The lattice parameter a and band gap shown here for 8 crystals of space group P-42_1c were obtained by calculation, with PBEsol as the method and GPAW as the program.

| crystal | a (Å) | band gap (eV) |
|---|---|---|
| Pd4Se | 5.226 | 0.00 |
| In4S | 6.126 | 0.00 |
| Ga4Te | 6.173 | 0.00 |
| In4Se | 6.381 | 0.00 |
| In4Te | 6.664 | 0.00 |
| Na3AsS4 | 6.970 | 1.36 |
| Na3PSe4 | 7.222 | 0.97 |
| Na3AsSe4 | 7.283 | 0.37 |

The lattice parameter a and the band gap tend to move together. A larger lattice parameter a usually comes with a larger band gap, but not in every case. The tendency does not always hold. For Na3AsSe4 the lattice parameter a is 7.283 Å, for Na3AsS4 it is 6.970 Å. The band gap of Na3AsSe4 is 0.37 eV, which is smaller than the 1.36 eV of Na3AsS4. With one element exchanged for its heavier group partner each time, the lattice parameter a goes up throughout: In4S 6.126 Å, In4Se 6.381 Å, In4Te 6.664 Å.